Table of net spin moment per atom outside the frozen 4f shells and formation energy for crystals of four elements

For 11 crystals of four elements, I calculated the net spin moment per atom outside the frozen 4f shells and formation energy with PBE+U as implemented in VASP 6.6.1. The results are collected in the following table. The mean atomic mass in the table is not a result of the calculations but follows directly from the chemical formula.

| crystal | structure | net moment per atom, without frozen 4f (μB) | formation energy (eV/atom) | mean atomic mass (u) |
|---|---|---|---|---|
| PrEu4B3O10 | Cm | 1.556 | -3.277 | 52.3 |
| LaSmCr2O6 | Pmc2_1 | 0.000 | -3.183 | 48.9 |
| CaPrV2O6 | Pmn2_1 | 0.300 | -3.065 | 37.9 |
| Sr3NdV2O9 | P6_3/mmc | 0.067 | -3.008 | 43.5 |
| Ba3NdCoO6 | R-3c | 0.000 | -2.785 | 64.7 |
| Sm2CoPtO6 | P2_1/c | 0.300 | -2.553 | 65.1 |
| Dy2Mn3Sb3O14 | C2/m | 0.636 | -2.456 | 49.0 |
| EuHoFeGe2 | C2/m | 0.000 | -0.548 | 103.6 |
| PrEuGa7Co | P4mm | 0.000 | -0.437 | 84.0 |
| Sm9Eu2In9Fe4 | Cmmm | 0.343 | -0.259 | 121.4 |
| Eu3Dy5Ga3Co | P6_3mc | 1.852 | -0.234 | 128.0 |

I could not identify a clear trend linking the mean atomic masses to the net spin moments per atom outside the frozen 4f shells in this set.